### Table of minimum optical phonon frequency and formation energy for crystals of space group P4/mmm

Ran 7 crystals of space group P4/mmm in MACE with MACE-MPA-0. The table lists the resulting minimum optical phonon frequency and formation energy.

```
crystal     min. optical phonon at Γ (cm⁻¹)  formation energy (eV/atom)
La2YAlO6                               -255                     -3.2182
La2TiPbO6                              -246                     -2.4960
TaInPb2O6                              -169                     -1.9476
CdSn3O4                                -282                     -1.0095
CdCuPb2O4                              -117                     -0.8883
TiTaNb2C4                               144                     -0.6816
MnFe4CoNi2                              -47                      0.0810
```

Minimum optical phonon frequency and formation energy tend to rise together here. There are exceptions. Compare La2TiPbO6 and CdSn3O4. La2TiPbO6 has the higher minimum optical phonon frequency, -246 cm⁻¹ against -282 cm⁻¹. But its formation energy is lower, -2.4960 eV/atom against -1.0095 eV/atom. MnFe4CoNi2 has the highest formation energy in the table, 0.0810 eV/atom. La2YAlO6 has the lowest, -3.2182 eV/atom. Negative values in the phonon table are imaginary frequencies. The structure is not stable in this form.